# Table of Debye temperature, elastic constant C44 and density for crystals that contain carbon

This table holds calculated Debye temperature, elastic constant C44 and density for 14 crystals that contain carbon. The calculations used PET-OMat-S and were run in UPET.

| crystal | elastic Debye temperature (K) | C44 (GPa) | density (g/cm³) |
|---|---|---|---|
| Si2PbC3 (P6_3mc) | 575.7 | 86.22 | 6.380 |
| NbC (zinc blende) | 406.4 | 62.22 | 6.062 |
| Lu2MgC2 (P-3m1) | 310.9 | 104.34 | 8.624 |
| Ta4Nb3C7 (R3m) | 569.9 | 205.92 | 11.390 |
| TiTa2CN2 (P-3m1) | 501.1 | 163.84 | 11.762 |
| HfC (rock salt) | 517.3 | 153.39 | 12.630 |
| Mn2Cr2C (P4/mmm) | 639.6 | 99.02 | 7.045 |
| Ti3CdC (Pm-3m) | 543.9 | 88.41 | 5.826 |
| VSnPbC (P3m1) | 231.8 | 21.44 | 7.556 |
| ZrTaC2 (P-3m1) | 602.9 | 198.89 | 10.183 |
| Nb4CN3 (Pm-3m) | 563.2 | 69.87 | 7.921 |
| Si14SnC (P-42m) | 553.7 | 69.55 | 2.777 |
| Ti2CrSiC4 (P3m1) | 598.1 | 58.68 | 3.896 |
| ZrCrSiC (R3m) | 384.3 | 27.78 | 5.614 |

The density and the elastic constant C44 tend to move together in this set: crystals with a higher density usually have a higher elastic constant C44. The tendency does not hold for VSnPbC and Ti3CdC. With 7.556 g/cm³ against 5.826 g/cm³, VSnPbC has the higher density, but its elastic constant C44, 21.44 GPa, is lower than that of Ti3CdC, 88.41 GPa. HfC and Ta4Nb3C7 likewise do not follow the tendency. With 12.630 g/cm³ against 11.390 g/cm³, HfC has the higher density, while its elastic constant C44, 153.39 GPa, is lower than the 205.92 GPa of Ta4Nb3C7. The mean density is 11.112 g/cm³ for the 3 crystals that contain tantalum and 6.757 g/cm³ for all other crystals in the table.